For 6 crystals of space group P-3m1 that contain tellurium I calculated the lattice parameter a and band gap with rVV10, using Quantum ESPRESSO 7.5. The results are in the table below. The mean atomic mass needs no calculation and follows directly from each formula.

| crystal | mean atomic mass (u) | a (Å) | band gap (eV) |
|---|---|---|---|
| Ga2Ge2Te5 | 103 | 4.203 | 0.0 |
| Y2Ge2Te5 | 107 | 4.364 | 0.9 |
| Au2Ge2Te5 | 131 | 4.276 | 0.0 |
| Ge2Bi2Te5 | 133 | 4.402 | 0.5 |
| TaWTe4 | 146 | 3.673 | 0.0 |
| GeBi4Te7 | 150 | 4.459 | 0.4 |

I see a general tendency for a larger band gap to go with a larger lattice parameter a. One case against the trend: for Y2Ge2Te5 the band gap is 0.9 eV and the lattice parameter a is 4.364 Å, for GeBi4Te7 the band gap is 0.4 eV and the lattice parameter a is 4.459 Å. The larger band gap here comes with the smaller lattice parameter a.